### Films with (10-10) faces and their surface energy, work function and mean nearest-neighbour distance

The table below lists surface energy, work function and mean nearest-neighbour distance for 11 films with (10-10) faces. All values were calculated with PBEsol in VASP 6.6.1.

```
crystal            crystal structure    film  surface energy (J/m²)  work function (eV)  mean nearest-neighbour distance (Å)
Sc2CO(10-10)                    R-3m   4.6 Å                   2.74                3.81                               2.0711
Ti2CO(10-10)                    R-3m   4.3 Å                   3.16                4.15                               1.9785
Sc(10-10)                        hcp  11.4 Å                   1.31                3.60                               3.1103
MgAg(10-10)                     R-3m   3.5 Å                   0.90                3.79                               2.7774
La2CdPd4Pb(10-10)              P-3m1   8.1 Å                   1.32                3.50                               2.7643
TiS(10-10)                 NiAs type   8.3 Å                   1.35                3.95                               2.3772
TaN(10-10)                 NiAs type  10.0 Å                   2.41                4.41                               2.1732
NbN(10-10)                 NiAs type   7.7 Å                   2.52                3.67                               2.1372
TaMoN2(10-10)                  P-3m1   9.9 Å                   2.30                4.33                               2.1304
NiCu(10-10)                     R-3m   4.3 Å                   2.29                4.88                               2.3670
NiSe(10-10)                NiAs type   9.5 Å                   0.65                5.08                               2.4270
```

Surface energy and mean nearest-neighbour distance mostly move in opposite directions. Where the surface energy is higher, the mean nearest-neighbour distance is usually smaller. Compare Sc(10-10) with NiSe(10-10). Sc(10-10) has the higher surface energy of the two, 1.31 J/m² against 0.65 J/m². Its mean nearest-neighbour distance is still larger, 3.1103 Å against 2.4270 Å.